### Crystals of space group Pmm2 that contain nitrogen: calculated density and volume per atom

Here we give the density and volume per atom for 10 crystals of space group Pmm2 that contain nitrogen. These are calculated values, obtained with MACE-MPA-0 in MACE. The mean atomic mass is not a calculated result. It follows directly from the chemical formula.

```
crystal     density (g/cm³)  volume per atom (Å³)  mean atomic mass (u)
B4AsN3                  4.3                  7.73                    20
In4SbAsN2               6.2                 22.96                    85
GaIn3N4                 6.8                 14.33                    59
TiMoN2                  7.3                  9.82                    43
NbMoN2                  8.6                 10.47                    54
TaNb2AlCN3              8.7                 10.67                    56
TaNb5N6                 9.2                 10.92                    61
TaNbCN                 11.0                 11.35                    75
Hf2SeN                 11.8                 15.85                   112
HfTi2Ta3N6             11.8                 10.57                    75
```

At the two ends of the volume per atom range stand In4SbAsN2, at the top with 22.96 Å³, and B4AsN3, at the bottom with 7.73 Å³. Where the mean atomic mass is higher, the volume per atom is usually larger too. Compare HfTi2Ta3N6 and GaIn3N4. The mean atomic mass of HfTi2Ta3N6 (75 u) is higher than that of GaIn3N4 (59 u), but the volume per atom of HfTi2Ta3N6 (10.57 Å³) is smaller than that of GaIn3N4 (14.33 Å³).